### Calculated maximum atomic orbital moment and maximum atomic spin moment of crystals that contain nickel

VASP was used with PBEsol+SOC to calculate the maximum atomic orbital moment and maximum atomic spin moment of 11 crystals that contain nickel. The table gives the results. All structures had first been relaxed with r2SCAN. The mean atomic mass was worked out from the formula. The calculations did not produce it.

| crystal | structure | max. orbital moment of an atom (μB) | max. spin moment of an atom (μB) | mean atomic mass (u) |
|---|---|---|---|---|
| GaNi9Ge2 | P-3m1 | 0.006 | 0.08 | 61.93 |
| La2NiO4 | I4/mmm | 0.021 | 0.67 | 57.22 |
| Fe2NiSn | F-43m | 0.065 | 2.73 | 72.27 |
| TiNiO3 | R-3 | 0.144 | 1.50 | 30.91 |
| Ga2Ni9Ge | P-3m1 | 0.014 | 0.20 | 61.69 |
| FeCo4Ni4 | I4/mmm | 0.076 | 2.63 | 58.48 |
| NiMoO3 | R-3 | 0.103 | 1.09 | 40.53 |
| GaNi3 | Cu3Au type | 0.016 | 0.25 | 61.45 |
| FeNi2Pt | P4/mmm | 0.079 | 3.00 | 92.08 |
| Mg2ZnNiO4 | Pm | 0.200 | 1.51 | 29.58 |
| AlNi2Cu3O6 | C2/m | 0.064 | 0.80 | 35.92 |

The maximum atomic spin moment ranges from 0.08 μB for GaNi9Ge2 to 3.00 μB for FeNi2Pt. Crystals with a larger maximum atomic spin moment mostly have a larger maximum atomic orbital moment as well. Fe2NiSn is an exception. Its maximum atomic spin moment is larger than that of TiNiO3, 2.73 μB against 1.50 μB. Yet its maximum atomic orbital moment is smaller, 0.065 μB against 0.144 μB. Another counterexample is FeNi2Pt compared with Mg2ZnNiO4. FeNi2Pt has the larger maximum atomic spin moment (3.00 μB vs. 1.51 μB). Its maximum atomic orbital moment is smaller (0.079 μB vs. 0.200 μB). The mean maximum atomic spin moment is 2.79 μB for the 3 crystals that contain iron. It is 0.76 μB for the remaining ones.